For 10 crystals that contain carbon, the longitudinal speed of sound, transverse speed of sound and formation energy were calculated with PET-MAD-S 1.6, using UPET. The results are collected in the table that follows.

\begin{tabular}{lrrrr}
\hline
crystal & structure & longitudinal speed of sound (km/s) & transverse speed of sound (km/s) & formation energy (eV/atom) \\
\hline
Ti3CN2 & Cmmm & 9.569 & 5.68 & -1.705 \\
Hf2TiC3 & P-3m1 & 6.643 & 4.13 & -1.078 \\
RuWC & R3m & 5.881 & 2.97 & 0.182 \\
TaNbC2 & Imma & 6.097 & 3.47 & -0.719 \\
MgSnTeC & R3m & 3.854 & 2.12 & 0.458 \\
TaC & NiAs type & 6.010 & 3.70 & -0.368 \\
Hf2Ta3C5 & C2/m & 5.661 & 3.29 & -0.905 \\
AlWCN & P3m1 & 6.465 & 3.28 & -0.331 \\
Hf3C2N & C2/m & 5.882 & 3.62 & -1.462 \\
TiWSiC & R3m & 6.138 & 3.31 & -0.442 \\
\hline
\end{tabular}

The spread in transverse speed of sound is bounded by MgSnTeC, at 2.12 km/s, and Ti3CN2, at 5.68 km/s. As a rule, though not without exceptions, the transverse speed of sound falls as the formation energy rises. The tendency does not hold everywhere. For TaC, the formation energy is -0.368 eV/atom, above the -0.905 eV/atom of Hf2Ta3C5, but the transverse speed of sound of TaC, 3.70 km/s, is higher than that of Hf2Ta3C5, 3.29 km/s. Averaged over the 3 crystals that contain titanium, the transverse speed of sound is 4.37 km/s. For the remainder, the average is 3.21 km/s.